**Data brief: birefringence, mean nearest-neighbour distance, refractive index and band gap of crystals that contain titanium**

Calculated values of birefringence, mean nearest-neighbour distance, refractive index and band gap are given for 7 crystals that contain titanium. The calculations used r2SCAN+D3(BJ)-ATM in the unnamed code.

| crystal | birefringence, extraordinary less ordinary index | mean nearest-neighbour distance (Å) | long-wavelength refractive index | band gap (eV) |
|---|---|---|---|---|
| Ba2TiSnO6 (Fm-3m) | 0.0000 | 2.1660 | 2.204 | 3.4 |
| Ba2ZrTiO6 (Fm-3m) | 0.0000 | 2.1767 | 2.264 | 2.8 |
| BaTiO3 (R3m) | -0.0986 | 2.0553 | 2.309 | 2.8 |
| TiSnO4 (I4_1md) | 0.1493 | 1.9678 | 2.314 | 2.2 |
| SrTiO3 (cubic perovskite) | 0.0000 | 2.1107 | 2.373 | 2.3 |
| TiO2 (I4_1/amd) | -0.0918 | 1.9298 | 2.451 | 2.5 |
| TiO2 (rutile) | 0.2236 | 1.9457 | 2.644 | 2.2 |

As a tendency, a larger mean nearest-neighbour distance goes with a lower refractive index. Ba2ZrTiO6 and Ba2TiSnO6 run against this: Ba2ZrTiO6 has the larger mean nearest-neighbour distance (2.1767 Å against 2.1660 Å), yet its refractive index is higher, 2.264 against 2.204. The largest mean nearest-neighbour distance belongs to Ba2ZrTiO6 and the smallest mean nearest-neighbour distance to TiO2 (I4_1/amd).